**Beryllium-doped crystals, computed change in volume per atom, distance to the site's neighbours and maximum gap near the Fermi level**

For 10 beryllium-doped crystals, the change in volume per atom, distance to the site's neighbours and maximum gap near the Fermi level were calculated with PBE using VASP 6.6.1. The results are collected in the following table.

```
crystal,crystal structure,defect,change in volume (%),mean distance to neighbours (Å),max. gap near the Fermi level (eV)
ScBO3,R-3c,"Be-doped, cell of 30 atoms",1.0,1.541,4.159
Al3Ga3AsP5,P1,"Be-doped, cell of 36 atoms",-1.7,2.216,1.473
AlAs,zinc blende,"Be-doped, cell of 54 atoms",-1.0,2.317,1.466
Al3As2P,I-4m2,"Be-doped, cell of 30 atoms",-1.8,2.287,1.424
Al7As5P2,R3m,"Be-doped, cell of 42 atoms",-1.3,2.286,1.266
BP,I-4m2,"Be-doped, +1.5% biaxial strain in the (001) plane, cell of 32 atoms",0.6,2.071,0.976
Al3SbAs2,Imm2,"Be-doped, cell of 30 atoms",-2.0,2.357,0.952
Ga5As4P,I-4,"Be-doped, cell of 30 atoms",-2.1,2.272,0.662
B3AsN2,Cm,"Be-doped, cell of 36 atoms",0.1,1.619,0.563
Al4GaSb2As3,R3m,"Be-doped, cell of 30 atoms",-2.1,2.396,0.473
```

On the whole, the change in volume per atom is smaller where the distance to the site's neighbours is larger, though the tendency is not strict. The tendency does not hold for Be-doped AlAs and Be-doped Ga5As4P. Although the distance to the site's neighbours of Be-doped AlAs is larger (2.317 Å, compared with 2.272 Å), its change in volume per atom of -1.0 % is larger than the -2.1 % of Be-doped Ga5As4P. Taking the 3 crystals that contain boron as a group gives a mean change in volume per atom of 0.6 %, compared with -1.7 % for the rest of the table.